All values below are calculated results, not measurements: ionisation energy and band gap of 10 single layers that contain iodine, obtained with PBE using SIESTA 5.4.2.

| crystal | ionisation energy (eV) | band gap (eV) |
|---|---|---|
| CaI2 | 6.57 | 3.96 |
| CdI2 | 6.34 | 2.55 |
| PbI2 | 6.34 | 2.65 |
| BiSbI6 | 6.30 | 2.34 |
| HgI2 | 6.20 | 1.71 |
| SnPbI4 | 6.13 | 2.23 |
| SnI2 | 5.89 | 2.19 |
| NiI2 | 5.13 | 0.47 |
| InI | 4.77 | 2.25 |
| CrI2 | 4.51 | 0.21 |

Of all entries, CaI2 has the highest ionisation energy, at 6.57 eV. CrI2 has the lowest, at 4.51 eV. Band gap tends to follow ionisation energy: the entries with a higher ionisation energy mostly show a larger band gap. The tendency breaks for HgI2 and InI. Although the ionisation energy of HgI2 (6.20 eV) is higher than that of InI (4.77 eV), the band gap of HgI2 (1.71 eV) is smaller than that of InI (2.25 eV).